**Volume per atom and density of crystals that contain oxygen**

This entry covers 19 crystals that contain oxygen. Their volume per atom and density were calculated with SevenNet-0+D3(BJ), using SevenNet. Mean atomic masses are taken from the formulas.

| crystal | structure | mean atomic mass (u) | volume per atom (Å³) | density (g/cm³) |
|---|---|---|---|---|
| SiO2 | C2 | 20.03 | 17.2 | 1.9 |
| TiO2 | P6_222 | 26.62 | 19.8 | 2.2 |
| SiSnCO6 | P2 | 28.31 | 13.5 | 3.5 |
| NaCdCO3F | P-6m2 | 30.63 | 13.4 | 3.8 |
| ZrTi3SO7 | Cm | 31.57 | 13.3 | 4.0 |
| YScSiGeO7 | P1 | 31.51 | 12.8 | 4.1 |
| TaNbAs2O10 | Pmc2_1 | 41.69 | 16.2 | 4.3 |
| NaNbO3 | R3c | 32.78 | 12.2 | 4.4 |
| VCr2AlO6 | R3 | 27.79 | 9.9 | 4.6 |
| LaAlO3 | R3m | 42.78 | 13.4 | 5.3 |
| YAlO3 | Imma | 32.78 | 10.2 | 5.3 |
| ScTaSiGeO8 | I-4m2 | 37.88 | 10.9 | 5.7 |
| LiTi2BiO6 | P4/mmm | 40.76 | 11.5 | 5.9 |
| Ba2Hf2S3O3 | Fmmm | 77.58 | 19.3 | 6.7 |
| Sr2TaInO6 | C2/m | 56.70 | 13.6 | 6.9 |
| Zr3HfO8 | I-42m | 48.35 | 11.4 | 7.1 |
| CaSn2PbO6 | P4/mmm | 58.07 | 13.5 | 7.1 |
| LaLuO3 | P3m1 | 72.38 | 14.4 | 8.3 |
| ScTaPb2O6 | Amm2 | 73.63 | 13.9 | 8.8 |

Knowing the mean atomic mass of a crystal in this table says little about its volume per atom. TiO2 has the largest volume per atom in the table, at 19.8 Å³. VCr2AlO6 has the smallest, at 9.9 Å³.